**Band gap, ionisation energy and electron affinity of films with (010) faces**

This table gives calculated values of the band gap, ionisation energy and electron affinity for 14 films with (010) faces. The calculations used HSE06@PBE as implemented in GPAW 26.7.0. The calculations start from structures that had already been relaxed with PBEsol.

\begin{tabular}{lrrrrr}
\hline
crystal & crystal structure & film & band gap (eV) & ionisation energy (eV) & electron affinity (eV) \\
\hline
SiGeO4(010) & P2\_1/c & 6.5 Å & 4.884 & 9.9 & 4.993 \\
RbInBr4(010) & P2\_1/c & 3.6 Å & 3.557 & 7.2 & 3.620 \\
Al2GaIn2As5(010) & Cm & 4.1 Å & 2.323 & 5.7 & 3.384 \\
AlGaS3(010) & C2/m & 7.2 Å & 2.110 & 6.0 & 3.890 \\
GaAlAs2(010) & Cm & 10.0 Å & 1.966 & 5.7 & 3.690 \\
Al3Ga2AsP4(010) & Cm & 5.8 Å & 1.058 & 5.9 & 4.886 \\
PtI2(010) & P2\_1/c & 12.8 Å & 1.030 & 6.0 & 5.018 \\
Hf3Sn3S4O8(010) & – & 7 Å, S at the surface & 2.238 & 7.3 & 5.044 \\
Ga2Se3(010) & Cc & 17.5 Å & 2.138 & 5.9 & 3.761 \\
AlGa2In3As3P3(010) & Cm & 6.1 Å & 1.004 & 5.6 & 4.575 \\
Ta2O5(010) & Pmmn & 6.5 Å & 3.788 & 6.8 & 3.031 \\
BaS2(010) & C2/c & 9.4 Å & 2.865 & 5.0 & 2.169 \\
HfSnO4(010) & P2\_1/c & 9.6 Å & 4.092 & 9.1 & 5.006 \\
ZrHfO4(010) & Pc & 15.1 Å & 5.314 & 8.2 & 2.918 \\
\hline
\end{tabular}

The largest band gap in the table belongs to ZrHfO4(010) (5.314 eV), the smallest to AlGa2In3As3P3(010) (1.004 eV). Crystals with a larger band gap tend to have a higher ionisation energy as well. BaS2(010) and PtI2(010) go against this tendency. The band gap of BaS2(010) is larger (2.865 eV against 1.030 eV), while its ionisation energy is lower: 5.0 eV against 6.0 eV. Of the crystals listed, 5 contain oxygen. Their mean band gap is 4.063 eV, while that of the others is 2.006 eV.